**Maximum atomic spin moment and density of crystals of three elements: calculated values**

The table lists the calculated maximum atomic spin moment and density of 9 crystals of three elements, obtained at the PBEsol level with the unnamed plane-wave code. The mean atomic mass in the table was not a result of the calculations. It followed directly from the chemical formula.

```json
[
  {"crystal": "Rb3Mo2Cl9", "structure": "P6_3/mmc", "max. spin moment of an atom (μB)": 1.2, "mean atomic mass (u)": 54.8, "density (g/cm³)": 3.38},
  {"crystal": "VAsBr", "structure": "Cmmm", "max. spin moment of an atom (μB)": 1.5, "mean atomic mass (u)": 68.6, "density (g/cm³)": 5.50},
  {"crystal": "Mn2Sb2O7", "structure": "Fd-3m", "max. spin moment of an atom (μB)": 2.4, "mean atomic mass (u)": 42.3, "density (g/cm³)": 6.28},
  {"crystal": "MnFe5Co4", "structure": "P4/mmm", "max. spin moment of an atom (μB)": 2.7, "mean atomic mass (u)": 57.0, "density (g/cm³)": 8.66},
  {"crystal": "Hf3Ti2Ga3", "structure": "P6_3/mcm", "max. spin moment of an atom (μB)": 0.2, "mean atomic mass (u)": 105.0, "density (g/cm³)": 9.87},
  {"crystal": "MnPtTe2", "structure": "Pmma", "max. spin moment of an atom (μB)": 3.1, "mean atomic mass (u)": 126.3, "density (g/cm³)": 10.18},
  {"crystal": "Fe9CoPt2", "structure": "P2/m", "max. spin moment of an atom (μB)": 2.7, "mean atomic mass (u)": 79.3, "density (g/cm³)": 10.92},
  {"crystal": "FePdPb4", "structure": "I422", "max. spin moment of an atom (μB)": 2.6, "mean atomic mass (u)": 165.2, "density (g/cm³)": 12.31},
  {"crystal": "MnFePt6", "structure": "I4/mmm", "max. spin moment of an atom (μB)": 3.7, "mean atomic mass (u)": 160.2, "density (g/cm³)": 18.45}
]
```

The largest maximum atomic spin moment belonged to MnFePt6 (3.7 μB), the smallest to Hf3Ti2Ga3 (0.2 μB). Broadly, the crystals with the larger maximum atomic spin moments were also those with the higher densities.

Not every pair followed this tendency. VAsBr had the larger maximum atomic spin moment (1.5 μB against 0.2 μB for Hf3Ti2Ga3), yet its density was lower: 5.50 g/cm³ against 9.87 g/cm³. For the 3 crystals that contain platinum, the average maximum atomic spin moment was 3.2 μB. The remaining crystals averaged 1.8 μB.